Computed maximum gap near the Fermi level, distance to the site's neighbours, substitution energy and change in volume per atom for point defects in crystals that contain calcium

For 8 point defects in crystals that contain calcium, maximum gap near the Fermi level, distance to the site's neighbours, substitution energy and change in volume per atom were calculated with PBEsol, using GPAW. The results are tabulated below.

| crystal | crystal structure | defect | max. gap near the Fermi level (eV) | mean distance to neighbours (Å) | substitution energy (eV) | change in volume (%) |
|---|---|---|---|---|---|---|
| CaSe | rock salt | Cu-doped, cell of 32 atoms | 1.78 | 2.8050 | 5.44 | -0.30 |
| CaLiP | P-62m | Zn-doped, cell of 27 atoms | 1.29 | 2.9536 | 1.65 | -0.65 |
| CaCd2P2 | P-3m1 | Sn-doped, cell of 30 atoms | 0.46 | 2.8998 | 1.65 | 2.15 |
| CaH2 | Pnma | Lu-doped, cell of 24 atoms | 2.64 | 2.2005 | 0.53 | -2.11 |
| BaSrCa2Sn2 | Pmn2_1 | Y-doped, cell of 24 atoms | 0.29 | 3.1131 | 0.38 | -0.72 |
| Sr2Ca2SiGe | Pmn2_1 | La-doped, cell of 24 atoms | 0.34 | 3.0341 | 0.33 | 0.42 |
| Sr3CaSe4 | Pm-3m | Ba-doped, cell of 32 atoms | 2.00 | 3.1475 | 0.29 | 1.35 |
| Ca4SiGe | P4/mmm | P-doped, cell of 24 atoms | 0.39 | 3.0712 | -1.05 | -1.89 |

- Substitution energy is highest for Cu-doped CaSe, at 5.44 eV, and lowest for P-doped Ca4SiGe, at -1.05 eV.
- A higher substitution energy generally goes with a smaller distance to the site's neighbours, though not in every case.
- Zn-doped CaLiP and Lu-doped CaH2 break the pattern. Substitution energy: 1.65 eV for Zn-doped CaLiP, 0.53 eV for Lu-doped CaH2. Distance to the site's neighbours: 2.9536 Å for Zn-doped CaLiP, 2.2005 Å for Lu-doped CaH2, so the distance to the site's neighbours of Zn-doped CaLiP is larger.

Defects here carry no charge. Energies are given for atoms exchanged with the pure elements.